Table of density, volume per atom and net spin moment per atom for crystals of space group F-43m

Here are 14 crystals of space group F-43m. For each I give the density, volume per atom and net spin moment per atom as I calculated them at the PBEsol level with VASP 6.6.1. Calculations of this kind do not tell us whether all of these crystals can actually be made, and some of them exist only on paper.

```
crystal     density (g/cm³)  volume per atom (Å³)  net moment per atom (μB)
BaSrZrVO6             5.974                12.872                       0.1
BaTiCuH6              3.929                11.966                       0.1
AlGaRu4O8             7.067                10.557                       0.2
BaSrNiMoO6            6.408                12.324                       0.2
CoCuRh4O8             7.295                10.765                       0.3
SrFeSnBiO6            7.076                13.310                       0.3
CsRbMnH6              2.871                17.954                       0.3
TaFeSnPbO6            8.687                12.592                       0.5
ErYCdAg               8.226                24.045                       0.6
CaHfFe4               8.737                13.999                       0.9
ZrHfFe4               9.997                13.650                       1.0
Cr4CdCoO8             5.587                10.770                       1.1
LaGdPd4              10.605                18.837                       1.2
Fe2PtPb              13.849                15.407                       1.4
```

The density ranges from 2.871 g/cm³ for CsRbMnH6 up to 13.849 g/cm³ for Fe2PtPb. I see a general trend: a higher density usually comes with a larger net spin moment per atom. I'd point out CoCuRh4O8 and Cr4CdCoO8 as a counterexample. CoCuRh4O8 has a density of 7.295 g/cm³ and Cr4CdCoO8 one of 5.587 g/cm³, while their net spin moments per atom are 0.3 μB and 1.1 μB, so the net spin moment per atom of CoCuRh4O8 is smaller. Among the 5 crystals that contain iron, the mean density is 9.669 g/cm³, compared with 6.440 g/cm³ for the remaining ones.